**Calculated volume per atom and density of crystals of space group P4/mmm**

For a first look at crystals of space group P4/mmm, the table shows the volume per atom and density of 6 of them, as calculated with PBE in VASP 6.6.1. Unlike the other columns, the mean atomic mass is not calculated from the crystal structure but from the formula alone.

```
crystal,volume per atom (Å³),mean atomic mass (u),density (g/cm³)
Na2F,20.16,21.66,1.8
CaScB2,14.92,26.66,3.0
Ta2PtS4,31.21,97.89,5.2
ZrTi3C4,10.98,35.36,5.3
CaOs2,18.36,140.18,12.7
HgPd,18.15,153.50,14.0
```

There is a tendency here: a higher density usually goes along with a higher mean atomic mass. Here is one case that does not fit: the density is 5.3 g/cm³ for ZrTi3C4 and 5.2 g/cm³ for Ta2PtS4, while the mean atomic mass is 35.36 u for ZrTi3C4 and 97.89 u for Ta2PtS4, so ZrTi3C4 has the lower mean atomic mass of the two. The highest density belongs to HgPd (14.0 g/cm³), and the lowest to Na2F (1.8 g/cm³).